### Computed band gap and net spin moment per atom of selected crystals of space group Immm

This table holds calculated band gap and net spin moment per atom for 6 crystals of space group Immm. The calculations used LAK as implemented in VASP 6.6.1. Before these calculations, each structure was relaxed with r2SCAN.

```
crystal   band gap (eV)  net moment per atom (μB)
NbVSn2O8          0.779                       0.2
Mg2VO3            2.384                       0.0
Nb3VO8            0.000                       0.3
Hf3V2N5           0.000                       0.5
VSn3O8            1.125                       0.1
Zr3V2N5           0.000                       0.5
```

A larger band gap mostly goes with a smaller net spin moment per atom in this table.